Listed here are the defect formation energy and density of states near the Fermi level of 14 oxygen interstitials, as obtained from PBEsol calculations run in VASP 6.6.1.

| crystal | crystal structure | defect | defect formation energy (eV) | DOS within 0.4 eV of the Fermi level (states/eV per atom) |
|---|---|---|---|---|
| GaCuS2 | R-3m | O interstitial, cell of 29 atoms | -0.95 | 0.21 |
| CaAl2 | cubic Laves | O interstitial, cell of 25 atoms | -3.89 | 0.47 |
| Si3C | Pm | O interstitial, cell of 25 atoms | -3.32 | 0.17 |
| MoN | P6_3/mmc | O interstitial, −0.8% biaxial strain in the (0001) plane, cell of 33 atoms | 3.10 | 0.40 |
| Mg14SiSb | P-6m2 | O interstitial, cell of 33 atoms | -4.54 | 0.35 |
| Cr2GeC | P6_3/mmc | O interstitial, cell of 33 atoms | -0.18 | 0.91 |
| Zr3NbN4 | Cmmm | O interstitial, cell of 33 atoms | 0.01 | 0.34 |
| CrWSi4 | C2/m | O interstitial, cell of 37 atoms | 1.30 | 0.23 |
| Ti2GaC | P6_3/mmc | O interstitial, cell of 33 atoms | -2.80 | 0.37 |
| Ge | I4_1/amd | O interstitial, +0.5% biaxial strain in the (001) plane, cell of 33 atoms | -1.43 | 0.03 |
| ZrHf5N6 | P2/m | O interstitial, cell of 25 atoms | -0.15 | 0.26 |
| Hf2IrRe | Heusler | O interstitial, cell of 33 atoms | -1.79 | 0.25 |
| ZrWC2 | R-3m | O interstitial, cell of 29 atoms | 1.82 | 0.29 |
| RhO2 | P4_2/mnm | O interstitial, cell of 25 atoms | 2.99 | 0.55 |

In this table, the defect formation energy and the density of states near the Fermi level show no clear relation. The highest density of states near the Fermi level in the table belongs to the O interstitial in Cr2GeC, at 0.91 states/eV per atom. The lowest belongs to the O interstitial in Ge, at 0.03 states/eV per atom.

The defect energies refer to neutral defects, with atoms exchanged with the pure elements.